For 9 crystals of space group P-6m2, the table gives electronic permittivity and lattice parameter a as calculated with PBE+D3(BJ) in VASP 6.6.1. The mean atomic mass needs no calculation of the crystal, since the formula fixes it.

```
crystal	mean atomic mass (u)	electronic relative permittivity	a (Å)
AlBN2	16	4.45	2.868
WMo3Se8	92	14.05	3.279
GaS	51	6.59	3.588
WMoSe4	99	13.73	3.279
WSeS	98	12.42	3.214
Al2SeS	41	6.41	3.636
W3MoS8	75	11.89	3.152
GeSiC2	31	9.17	3.161
WMoS4	68	12.17	3.151
```

The electronic permittivity is highest for WMo3Se8 (14.05) and lowest for AlBN2 (4.45). The electronic permittivity and the mean atomic mass tend to rise together: a crystal whose electronic permittivity is higher usually has a higher mean atomic mass. WMo3Se8 runs against this: its electronic permittivity is higher than that of WMoSe4 (14.05 against 13.73), yet its mean atomic mass, 92 u, is lower than the 99 u of WMoSe4. On average, the electronic permittivity is 12.85 for the 5 crystals that contain tungsten and 6.66 for the others.